## Mean nearest-neighbour distance and maximum zone-centre phonon frequency without LO shift in crystals that contain hafnium, calculated values

The table holds 17 crystals that contain hafnium. It lists their mean nearest-neighbour distance and maximum zone-centre phonon frequency without LO shift. SevenNet 0.13.0 was used to compute these with SevenNet-l3i5. Calculations of this kind do not show whether all of these crystals can be made. Some exist only on paper.

| crystal | mean nearest-neighbour distance (Å) | max. phonon at Γ, no LO shift (cm⁻¹) |
|---|---|---|
| Hf3Si3N8 (R3) | 1.815 | 850.83 |
| Hf3Ta3Al6C10 (P-3m1) | 2.108 | 830.11 |
| BaHfFe2O6 (P4/mmm) | 2.092 | 809.58 |
| Sr3Zr2HfO9 (Cmmm) | 2.243 | 795.35 |
| ZrHfO4 (Cmmm) | 2.104 | 758.65 |
| HfMo3O8 (Immm) | 2.046 | 755.63 |
| HfTi2MoO8 (Cmmm) | 1.995 | 745.46 |
| Hf2Cr3CN4 (R-3m) | 2.147 | 714.54 |
| HfNb3Se5O3 (Pmm2) | 2.241 | 659.79 |
| Hf2TiC2N (P-3m1) | 2.252 | 631.49 |
| HfSnN2F2 (P-4m2) | 2.103 | 608.96 |
| SrHfO3 (R3m) | 2.218 | 558.94 |
| Sr2HfMoN4 (C2/m) | 2.300 | 510.43 |
| Hf3NbS8 (I-42m) | 2.483 | 379.12 |
| ZrHf2TiS8 (P-42m) | 2.494 | 365.77 |
| HfS2 (I4_1/amd) | 2.528 | 321.97 |
| ZrHf3Se8 (I-42m) | 2.692 | 219.99 |

The mean nearest-neighbour distance mostly falls as the maximum zone-centre phonon frequency without LO shift grows. A few crystals may break this pattern. Sr3Zr2HfO9 and HfSnN2F2 go against this tendency. Sr3Zr2HfO9 has the higher maximum zone-centre phonon frequency without LO shift, 795.35 cm⁻¹ against 608.96 cm⁻¹. Yet its mean nearest-neighbour distance is larger, 2.243 Å against 2.103 Å. Compare also Hf3Ta3Al6C10 with HfTi2MoO8. The maximum zone-centre phonon frequency without LO shift is higher for Hf3Ta3Al6C10, at 830.11 cm⁻¹ against 745.46 cm⁻¹. The mean nearest-neighbour distance does not follow. For Hf3Ta3Al6C10 it is 2.108 Å, and for HfTi2MoO8 it is 1.995 Å, so it is larger for Hf3Ta3Al6C10. Of all crystals here, ZrHf3Se8 has the largest mean nearest-neighbour distance. Its value is 2.692 Å. The smallest mean nearest-neighbour distance is that of Hf3Si3N8, at 1.815 Å.